## Table of net spin moment per atom, density and mean nearest-neighbour distance for crystals of two elements

For this table I ran Quantum ESPRESSO with LDA on 6 crystals of two elements and took their net spin moment per atom, density and mean nearest-neighbour distance from the output.

| crystal | structure | net moment per atom (μB) | density (g/cm³) | mean nearest-neighbour distance (Å) |
|---|---|---|---|---|
| TiCu | CsCl type | 0.23 | 6.854 | 2.60 |
| Cr2As | P4/nmm | 0.00 | 8.026 | 2.41 |
| CoGe | CsCl type | 0.26 | 9.428 | 2.47 |
| CoPd | P4/mmm | 1.10 | 11.145 | 2.59 |
| Ni3Pt | Cu3Au type | 0.53 | 13.627 | 2.52 |
| MnW3 | R-3m | 0.28 | 17.581 | 2.64 |

As far as I can see, net spin moment per atom and density tend to rise together here. I'd point out CoPd and MnW3 as a counterexample. CoPd has a net spin moment per atom of 1.10 μB and MnW3 one of 0.28 μB, while their densities are 11.145 g/cm³ and 17.581 g/cm³, so the density of CoPd is lower. The density ranges from 6.854 g/cm³ for TiCu up to 17.581 g/cm³ for MnW3.